What follows are the calculated work function and density of states near the Fermi level of 9 films with (110) faces that contain copper. The method was PBEsol, and the program was GPAW.

| crystal | crystal structure | film | work function (eV) | DOS within 0.2 eV of the Fermi level (states/eV per atom) |
|---|---|---|---|---|
| LaInCu2(110) | – | 7 Å, In at the surface | 3.24 | 0.63 |
| LiInCuAu(110) | F-43m | 4.4 Å | 3.80 | 0.54 |
| Ga2Cu(110) | antifluorite | 10.2 Å | 4.52 | 0.33 |
| AlCu(110) | P4/mmm | 14.0 Å | 4.52 | 0.34 |
| TiCoCu2(110) | P4mm | 8.6 Å | 4.62 | 0.51 |
| Mn2AlCu(110) | Pmmm | 8.6 Å | 4.66 | 0.78 |
| CuAu2Sn(110) | P4mm | 10.1 Å | 4.75 | 0.39 |
| AlNiCu(110) | – | 12 Å, Al at the surface | 4.85 | 0.45 |
| CuIr(110) | P4/mmm | 15.0 Å | 5.29 | 1.61 |

CuIr(110) has the largest work function in the table. The smallest belongs to LaInCu2(110). Knowing the density of states near the Fermi level of a crystal here says little about its work function.